Values of distance to the site's neighbours and maximum gap near the Fermi level for 8 point defects in crystals that contain cadmium follow. They were calculated with PBEsol in VASP 6.6.1.

| crystal | crystal structure | defect | mean distance to neighbours (Å) | max. gap near the Fermi level (eV) |
|---|---|---|---|---|
| Cd2TeSe | P3m1 | Sb-doped, cell of 36 atoms | 2.7311 | 0.25 |
| Zn3CdTe2Se2 | Cmm2 | Sb-doped, cell of 32 atoms | 2.8897 | 0.96 |
| Zn4CdSe5 | R3m | S-doped, cell of 30 atoms | 2.4482 | 0.98 |
| MgCdTe2 | R3m | P-doped, +0.75% biaxial strain in the (0001) plane, cell of 28 atoms | 2.5102 | 1.12 |
| CdTe | zinc blende | Hg-doped, cell of 32 atoms | 2.8221 | 0.54 |
| MgCd4Se4S | Imm2 | 12.5% As | 2.5954 | 0.60 |
| In2CdO4 | spinel | Sb-doped, cell of 28 atoms | 2.1839 | 0.66 |
| CdCl2 | – | 8.33% In, sheet | 2.7485 | 2.62 |

Of all entries, Sb-doped Zn3CdTe2Se2 has the largest distance to the site's neighbours and Sb-doped In2CdO4 the smallest distance to the site's neighbours, at 2.8897 Å and 2.1839 Å. Across the table, maximum gap near the Fermi level and distance to the site's neighbours vary without a clear relation.